Each row is one of 15 aluminium vacancies in crystals that contain nitrogen, with its calculated gap between filled and empty levels and defect formation energy. The method was r2SCAN, and the program was VASP.

\begin{tabular}{lrrrr}
\hline
crystal & crystal structure & defect & gap between filled and empty levels (eV) & defect formation energy (eV) \\
\hline
Sc2AlGaN4 & I-4 & Al vacancy, cell of 31 atoms & 0.00 & 10.1 \\
Al6PN5 & Cm & Al vacancy (site 1 of 6), cell of 35 atoms & 0.77 & 2.0 \\
ScAl5N6 & R3 & Al vacancy (site 2 of 3), cell of 23 atoms & 0.00 & 9.2 \\
Al6P5N & P31m & Al vacancy (site 3 of 3), cell of 35 atoms & 0.00 & 5.0 \\
Al5InN6 & R3 & Al vacancy (site 1 of 3), cell of 23 atoms & 0.10 & 9.1 \\
GaAlN2 & P3m1 & Al vacancy (site 1 of 2), cell of 31 atoms & 0.49 & 9.0 \\
Al2GaInN4 & Pm & Al vacancy (site 2 of 2), cell of 31 atoms & 0.44 & 9.0 \\
AlGa2As2N & Pm & Al vacancy (next to 4 As), cell of 23 atoms & 0.00 & 2.9 \\
AlGa2N3 & Imm2 & Al vacancy, cell of 29 atoms & 0.64 & 9.4 \\
ScAl3Ga4N8 & Pm & Al vacancy (site 3 of 3), cell of 31 atoms & 0.96 & 8.8 \\
Ga3AlN4 & P3m1 & Al vacancy, cell of 31 atoms & 0.60 & 9.0 \\
Al2Ga4As5N & Pm & Al vacancy (next to 1 N), cell of 23 atoms & 0.00 & 3.7 \\
AlGa3P2N2 & Cm & Al vacancy, cell of 31 atoms & 0.27 & 4.4 \\
ScAlN2 & C2/m & Al vacancy (site 2 of 2), cell of 23 atoms & 0.00 & 8.2 \\
YSc2AlN4 & P2/m & Al vacancy, cell of 31 atoms & 0.00 & 6.9 \\
\hline
\end{tabular}

In this table the gap between filled and empty levels neither rises nor falls with the defect formation energy in any clear way. Neutral defects only. Each energy assumes atoms are exchanged with the pure elements.